This table covers 13 point defects in crystals that contain palladium. For each of them it gives the maximum shift of a host atom and density of states near the Fermi level. The values come from r2SCAN calculations run in the unnamed code.

```
crystal     crystal structure                                                       defect  max. shift of a host atom (Å)  DOS within 0.4 eV of the Fermi level (states/eV per atom)
TlPd3                  I4/mmm                             H interstitial, cell of 33 atoms                           0.02                                                       0.33
Pd5GeSn                P4/mmm                          Pd-on-Sn antisite, cell of 28 atoms                           0.03                                                       0.36
La3Pd4                    R-3                   Pd vacancy (site 1 of 3), cell of 27 atoms                           0.09                                                       0.63
Pd2Te3                    R-3                   Pd vacancy (8-fold site), cell of 39 atoms                           0.17                                                       0.49
BaPd2As2               P4/mmm                          As-on-Pd antisite, cell of 30 atoms                           0.18                                                       0.35
LaScPd6                P4/mmm                                 La vacancy, cell of 31 atoms                           0.18                                                       0.60
Pd2Si                    Pnma                   Pd vacancy (4-fold site), cell of 23 atoms                           0.25                                                       0.20
Pd5PtSi3                 Amm2  Pd-on-Si antisite (next to 8 Pd and 1 Pt), cell of 36 atoms                           0.27                                                       0.32
LuInPd                  P-62m                          Pd-on-Lu antisite, cell of 27 atoms                           0.40                                                       0.53
NiPd2RuGe2              P-4m2                                 Ge vacancy, cell of 23 atoms                           0.43                                                       0.68
LaPd2Sb2               P4/nmm                             O interstitial, cell of 31 atoms                           0.43                                                       0.40
Y3Pd4                     R-3                           Pd-on-Y antisite, cell of 28 atoms                           0.44                                                       0.44
TiPdGe                  P-62m                                 Ti vacancy, cell of 26 atoms                           0.53                                                       0.59
```

The Ti vacancy in TiPdGe has the largest maximum shift of a host atom of the table, 0.53 Å. The H interstitial in TlPd3 has the smallest, 0.02 Å. The maximum shift of a host atom and the density of states near the Fermi level show no clear relation in this table.